The table lists the minimum direct gap, electron affinity and ionisation energy of 6 films with (110) faces, calculated with HSE06 in Quantum ESPRESSO 7.5. The structures entering these calculations are those obtained earlier by relaxation with PBEsol.

| crystal | crystal structure | film | minimum direct gap (eV) | electron affinity (eV) | ionisation energy (eV) |
|---|---|---|---|---|---|
| KHS(110) | Pmc2_1 | 4.1 Å | 3.85 | 1.1 | 5.0 |
| RbBr(110) | rock salt | 14.5 Å | 4.90 | 1.4 | 6.2 |
| Si(110) | Ia-3 | 7.0 Å, H-capped | 1.68 | 3.4 | 5.1 |
| NaCl(110) | rock salt | 11.9 Å | 5.59 | 1.6 | 7.2 |
| BP(110) | zinc blende | 8.0 Å | 2.03 | 4.8 | 6.2 |
| AlP(110) | zinc blende | 5.8 Å | 1.23 | 5.0 | 6.1 |

The largest minimum direct gap in the table belongs to NaCl(110), the smallest minimum direct gap to AlP(110). Crystals with a larger minimum direct gap tend to have a smaller electron affinity, though not without exception. The tendency does not hold for NaCl(110) and KHS(110). Although NaCl(110) has a larger minimum direct gap (5.59 eV, compared with 3.85 eV), its electron affinity is larger: 1.6 eV against 1.1 eV.